In this section we compare 8 films that contain oxygen. With LDA in GPAW, we calculate their electron affinity and band gap, which the table lists. The calculations use crystal structures that we relax beforehand with PBE.

```
crystal        crystal structure    film  electron affinity (eV)  band gap (eV)
BeO(100)                P4_2/mnm  11.6 Å                     0.4           6.55
HfO2(100)               P4_2/nmc  10.8 Å                     2.5           3.72
Si2N2O(010)               Cmc2_1  11.1 Å                     3.6           3.07
TiO2(100)               P4_2/mnm  11.6 Å                     6.0           1.98
MgZnO2(11-20)                R3m   4.9 Å                     3.9           1.94
Mg5CdO6(100)                C2/m  13.9 Å                     3.8           0.95
Pb2O3(010)                P2_1/c  11.5 Å                     4.5           0.78
SnO2(001)                 rutile   6.5 Å                     6.5           0.45
```

The electron affinity ranges from 0.4 eV for BeO(100) up to 6.5 eV for SnO2(001). As a rule, the table shows a smaller electron affinity for crystals whose band gap is larger. Compared with Mg5CdO6(100), TiO2(100) goes against the trend. It has a larger band gap, 1.98 eV instead of 0.95 eV, and still its electron affinity of 6.0 eV is larger than the 3.8 eV of Mg5CdO6(100).